We calculate the volumes per atom of 13 crystals that contain calcium. We use PET-MAD-S 1.6+D3(BJ) and run the calculations in UPET 0.3.1. The table below shows the results. We list the mean atomic mass for comparison. It comes from the formula, not from the calculations.

```
crystal     structure  volume per atom (Å³)  mean atomic mass (u)
Ca3Ga2N4         C2/c                13.470                 35.08
Na2CaH2Cl2     P4/mmm                22.972                 22.71
CaCd2As2        P-3m1                23.641                 82.95
Ca2BrCl3         P3m1                28.622                 44.40
CaI2        CdI2 type                40.110                 97.96
CaCl2O4          Ccce                14.159                 25.00
CaLiAlF6         P312                11.441                 20.89
Ca3Se2S          P3m1                24.863                 51.71
BaCa2F6         P-3m1                15.396                 36.83
Ca3PbI8         P-3m1                40.544                111.89
Ca2SnO4          Pbam                12.874                 37.55
Ca3PCl3         Pm-3m                25.773                 36.79
CaGeF4         P4/nmm                13.079                 31.45
```

As a rule, a larger volume per atom comes with a higher mean atomic mass. The rule is a tendency, not a law. Ca2SnO4 has a volume per atom of 12.874 Å³ and a mean atomic mass of 37.55 u. Na2CaH2Cl2 has a larger volume per atom, 22.972 Å³. Its mean atomic mass, 22.71 u, is nonetheless lower. This pair goes against the trend.